# Volume per atom and density for a set of crystals that contain zirconium

For 14 crystals that contain zirconium, the table gives volume per atom and density. The values come from PBE calculations run in the unnamed code. Unlike the other columns, the mean atomic mass needs no calculation beyond the formula.

| crystal | volume per atom (Å³) | density (g/cm³) | mean atomic mass (u) |
|---|---|---|---|
| ZrWS4 (P4/mmm) | 18.98 | 5.9 | 67.22 |
| ZrInS3 (P4/mmm) | 26.33 | 3.8 | 60.44 |
| ScZr4O (F-43m) | 30.21 | 3.9 | 70.98 |
| Zr2N (P4/mmm) | 16.03 | 6.8 | 65.48 |
| ZrSi2 (rutile) | 23.84 | 3.4 | 49.13 |
| Zr3S2 (I4/mmm) | 19.46 | 5.8 | 67.56 |
| ZrBr2Cl (P6/mmm) | 35.71 | 3.3 | 71.62 |
| KZr2 (fluorite) | 30.57 | 4.0 | 73.85 |
| Zr2SeS2 (P4/mmm) | 23.67 | 4.6 | 65.11 |
| Zr3SnSe (Pm-3m) | 30.02 | 5.2 | 94.27 |
| Zr2Mo (cubic Laves) | 20.52 | 7.5 | 92.80 |
| Zr5TiN6 (P-6m2) | 11.72 | 6.9 | 49.00 |
| Zr2S3 (Cm) | 19.71 | 4.7 | 55.73 |
| ZrC2 (Cmcm) | 10.15 | 6.3 | 38.42 |

At the top of the range in volume per atom stands ZrBr2Cl with 35.71 Å³. At the bottom stands ZrC2 with 10.15 Å³. As a rule, the entries with a higher density are those with a smaller volume per atom. Compare KZr2 with ZrSi2. KZr2 has the higher density, 4.0 g/cm³ against 3.4 g/cm³, and still its volume per atom of 30.57 Å³ is larger than the 23.84 Å³ of ZrSi2. The higher density of KZr2 comes entirely from its heavier atoms. Their mean mass is 73.85 u, compared with 49.13 u for ZrSi2, and this outweighs the larger volume per atom of KZr2. Zr2Mo and ZrWS4 are another exception. Zr2Mo has the higher density (7.5 g/cm³ against 5.9 g/cm³), yet its volume per atom is larger, at 20.52 Å³ compared with 18.98 Å³. Zr2Mo is the denser of the two even with more volume per atom. The reason is the mass of its atoms, 92.80 u on average compared with 67.22 u for ZrWS4, because density is mass per atom over volume per atom.